We look at the formation energy and band gap of 8 crystals of four elements. The numbers are calculated, not measured. The method is PBEsol, and the program is VASP. The column for mean atomic mass comes from the chemical formula alone.

| crystal | structure | mean atomic mass (u) | formation energy (eV/atom) | band gap (eV) |
|---|---|---|---|---|
| Cd4HgTe4Se | Imm2 | 123.96 | -0.35 | 0.180 |
| NiPtRuSi6 | Imm2 | 58.15 | -0.48 | 0.000 |
| HfTi2MoC4 | C2/m | 52.28 | -0.73 | 0.000 |
| V2GaAgO6 | P4/mmm | 37.55 | -1.66 | 0.000 |
| YSc2AlN4 | Cccm | 32.73 | -1.67 | 0.295 |
| LiMnPO4 | P-42_1m | 22.41 | -2.11 | 2.147 |
| Ca3Ti2SnO9 | P4/mmm | 31.91 | -2.86 | 1.763 |
| HfNbSi2O8 | I-4 | 37.96 | -2.93 | 0.000 |

The mean atomic mass and the band gap tend to move in opposite directions. A higher mean atomic mass mostly comes with a smaller band gap. One exception is Cd4HgTe4Se against V2GaAgO6. Cd4HgTe4Se has the higher mean atomic mass (123.96 u against 37.55 u). Yet its band gap is larger: 0.180 eV against 0.000 eV. Among the crystals that contain oxygen, 4 in all, the mean band gap is 0.977 eV. Among the remaining ones it is 0.119 eV.

A caution applies here. The calculations say nothing about whether each crystal can be made. Some are known only on paper.